**Table of maximum atomic spin moment and maximum gap near the Fermi level for point defects in crystals that contain oxygen**

Below are maximum atomic spin moment and maximum gap near the Fermi level for 12 point defects in crystals that contain oxygen. They come from calculations with PBEsol+U, carried out in SIESTA. The crystal structures had been relaxed with PBE before these calculations.

| crystal | crystal structure | defect | max. spin moment of an atom (μB) | max. gap near the Fermi level (eV) |
|---|---|---|---|---|
| LiCuPO4 | P-1 | N-doped, cell of 28 atoms | 0.959 | 1.698 |
| Mn3Cd2O8 | P6_3mc | F-doped, cell of 26 atoms | 3.853 | 0.437 |
| NaSr2LaTi4O12 | P-42m | Na-on-Ti antisite, cell of 40 atoms | 0.298 | 2.334 |
| SrTiO3 | cubic perovskite | N-doped, cell of 40 atoms | 0.524 | 1.586 |
| TiO2 | I4_1/amd | N-doped, cell of 30 atoms | 0.721 | 1.306 |
| MgZnO2 | R-3m | Cu-doped, +1% biaxial strain in the (0001) plane, cell of 28 atoms | 0.555 | 1.270 |
| Mg2Zn3O5 | R-3m | Ag-doped, cell of 40 atoms | 0.343 | 0.608 |
| Ba2MnO3 | C2/c | Ba vacancy (site 1 of 2), cell of 23 atoms | 4.430 | 0.527 |
| ZrTiO4 | Pmn2_1 | V-doped, cell of 24 atoms | 0.965 | 1.408 |
| MgTa2O6 | P4_2/mnm | Mo-doped, cell of 36 atoms | 0.778 | 1.600 |
| AlInCu2O4 | C2/m | 12.5% Pd | 0.412 | 0.218 |
| NiO | R-3m | O interstitial, cell of 29 atoms | 1.630 | 2.895 |

Sorting by maximum gap near the Fermi level does not bring the maximum atomic spin moments into any recognisable order. The O interstitial in NiO has the largest maximum gap near the Fermi level here, at 2.895 eV, and AlInCu2O4 with 12.5% Pd the smallest, at 0.218 eV.